The values in this table were calculated, not taken from elsewhere: Poisson's ratio and shear modulus for 13 crystals of space group Cc, from PBEsol runs in VASP.

```json
[
  {"crystal": "BaPCl", "Poisson's ratio": 0.3457, "shear modulus (GPa)": 11.80},
  {"crystal": "GeO2", "Poisson's ratio": 0.2888, "shear modulus (GPa)": 12.09},
  {"crystal": "SiSe2", "Poisson's ratio": 0.2156, "shear modulus (GPa)": 13.90},
  {"crystal": "MgSiS3", "Poisson's ratio": 0.2754, "shear modulus (GPa)": 14.13},
  {"crystal": "SiGeSb2O", "Poisson's ratio": 0.2032, "shear modulus (GPa)": 16.00},
  {"crystal": "SiS2", "Poisson's ratio": 0.2297, "shear modulus (GPa)": 16.83},
  {"crystal": "AlGaSe3", "Poisson's ratio": 0.2352, "shear modulus (GPa)": 21.66},
  {"crystal": "BeCd2Se3", "Poisson's ratio": 0.3300, "shear modulus (GPa)": 23.08},
  {"crystal": "Ga2S3", "Poisson's ratio": 0.2138, "shear modulus (GPa)": 25.36},
  {"crystal": "Al3AsP2", "Poisson's ratio": 0.2738, "shear modulus (GPa)": 43.65},
  {"crystal": "ZrSiN2O", "Poisson's ratio": 0.3377, "shear modulus (GPa)": 47.51},
  {"crystal": "Si2CSO", "Poisson's ratio": 0.1536, "shear modulus (GPa)": 52.54},
  {"crystal": "Ti2N2O", "Poisson's ratio": 0.3165, "shear modulus (GPa)": 96.90}
]
```

Of all the crystals in the table, Ti2N2O came out with the highest shear modulus, 96.90 GPa, while BaPCl came out with the lowest shear modulus, 11.80 GPa. Plotting the Poisson's ratio against the shear modulus for these crystals gave no clear pattern. The 5 crystals that contain oxygen had a mean shear modulus of 45.01 GPa, against 21.30 GPa for the rest. Some of these crystals exist only on paper, and calculations like these did not tell whether all of them can be made.